Table of change in volume per atom, distance to the site's neighbours and maximum gap near the Fermi level for antimony-doped crystals

I ran GFN1-xTB calculations in tblite for 12 antimony-doped crystals, and the table collects the resulting change in volume per atom, distance to the site's neighbours and maximum gap near the Fermi level.

<table>
<tr><th>crystal</th><th>crystal structure</th><th>defect</th><th>change in volume (%)</th><th>mean distance to neighbours (Å)</th><th>max. gap near the Fermi level (eV)</th></tr>
<tr><td>Mo3TeSe4S</td><td>Cm</td><td>Sb-doped, cell of 27 atoms</td><td>-2.240</td><td>2.7527</td><td>0.43</td></tr>
<tr><td>BAs</td><td>zinc blende</td><td>Sb-doped, cell of 32 atoms</td><td>1.380</td><td>2.1947</td><td>1.20</td></tr>
<tr><td>BP</td><td>wurtzite</td><td>Sb-doped, cell of 72 atoms</td><td>0.938</td><td>2.1735</td><td>2.51</td></tr>
<tr><td>SiGe</td><td>C2/c</td><td>Sb-doped, cell of 32 atoms</td><td>0.782</td><td>2.6490</td><td>0.23</td></tr>
<tr><td>Mo2Se3S</td><td>P3m1</td><td>Sb-doped, cell of 24 atoms</td><td>-3.418</td><td>2.8509</td><td>0.73</td></tr>
<tr><td>Si4SnC5</td><td>I-4m2</td><td>Sb-doped, cell of 50 atoms</td><td>0.231</td><td>2.1029</td><td>1.81</td></tr>
<tr><td>C</td><td>diamond</td><td>Sb-doped, +0.5% biaxial strain in the (111) plane, cell of 32 atoms</td><td>6.692</td><td>1.9316</td><td>2.62</td></tr>
<tr><td>Ge</td><td>P4_32_12</td><td>Sb-doped, cell of 24 atoms</td><td>1.219</td><td>2.6977</td><td>0.35</td></tr>
<tr><td>SiC</td><td>P6_3mc</td><td>Sb-doped, +1.2% biaxial strain in the (0001) plane, cell of 32 atoms</td><td>1.536</td><td>2.2048</td><td>1.51</td></tr>
<tr><td>WMoSe4</td><td>P-6m2</td><td>Sb-doped, cell of 24 atoms</td><td>-2.787</td><td>2.7856</td><td>0.42</td></tr>
<tr><td>MoSeS</td><td>Pm</td><td>Sb-doped, cell of 24 atoms</td><td>-3.374</td><td>2.8686</td><td>0.75</td></tr>
<tr><td>W2SeS3</td><td>R3m</td><td>Sb-doped, cell of 24 atoms</td><td>-0.830</td><td>2.7424</td><td>0.87</td></tr>
</table>

The maximum gap near the Fermi level is largest for Sb-doped C, with 2.62 eV, and smallest for Sb-doped SiGe, with 0.23 eV. If you compare maximum gaps near the Fermi level and distances to the site's neighbours, the crystals with the larger maximum gaps near the Fermi level mostly have the smaller distances to the site's neighbours. Sb-doped MoSeS goes against this. Its maximum gap near the Fermi level is larger than that of Sb-doped SiGe (0.75 eV against 0.23 eV), yet its distance to the site's neighbours is larger (2.8686 Å against 2.6490 Å).